We calculated the effective hole mass, band gap and density for 13 crystals of three elements using rev-vdW-DF2 in CP2K, and the results are gathered in the table. The mean atomic mass in the table is taken from the formula, not from the calculations.

<table>
<tr><th>crystal</th><th>hole mass (mₑ)</th><th>mean atomic mass (u)</th><th>band gap (eV)</th><th>density (g/cm³)</th></tr>
<tr><td>Li2SiO3 (Cmc2_1)</td><td>2.46</td><td>15.0</td><td>5.1</td><td>2.50</td></tr>
<tr><td>ScAlO3 (R3m)</td><td>0.89</td><td>24.0</td><td>4.0</td><td>3.78</td></tr>
<tr><td>ScGaO3 (R3m)</td><td>0.62</td><td>32.5</td><td>1.9</td><td>4.57</td></tr>
<tr><td>Zr3SnO8 (Amm2)</td><td>1.55</td><td>43.4</td><td>2.7</td><td>6.21</td></tr>
<tr><td>SrCaCl4 (R-3m)</td><td>1.04</td><td>44.9</td><td>4.9</td><td>2.78</td></tr>
<tr><td>CeZr3O8 (Amm2)</td><td>1.96</td><td>45.1</td><td>1.9</td><td>6.34</td></tr>
<tr><td>LiTeH (Pmc2_1)</td><td>0.51</td><td>45.2</td><td>1.9</td><td>3.29</td></tr>
<tr><td>ZnSnS2 (R3m)</td><td>0.51</td><td>62.1</td><td>1.0</td><td>4.07</td></tr>
<tr><td>PtSnS4 (C2/m)</td><td>0.53</td><td>73.7</td><td>0.6</td><td>5.75</td></tr>
<tr><td>NaSrSb (P-62m)</td><td>0.24</td><td>77.5</td><td>1.0</td><td>4.03</td></tr>
<tr><td>ScAgSe2 (P-3m1)</td><td>0.26</td><td>77.7</td><td>0.6</td><td>5.93</td></tr>
<tr><td>Zn3CdTe4 (P-43m)</td><td>0.16</td><td>102.4</td><td>0.8</td><td>5.45</td></tr>
<tr><td>Sr2Bi2Se5 (P-3m1)</td><td>0.40</td><td>109.8</td><td>0.6</td><td>6.01</td></tr>
</table>

- Of all entries, Li2SiO3 has the largest effective hole mass (2.46 mₑ) and Zn3CdTe4 has the smallest effective hole mass (0.16 mₑ).
- There is a general tendency for a larger effective hole mass to go with a lower mean atomic mass. Do not expect it to hold for every pair.
- CeZr3O8 runs against this trend. Its effective hole mass is larger than that of ScAlO3 (1.96 mₑ against 0.89 mₑ), yet its mean atomic mass is higher (45.1 u against 24.0 u).
- The 5 crystals that contain oxygen have a mean effective hole mass of 1.50 mₑ. The others average 0.46 mₑ.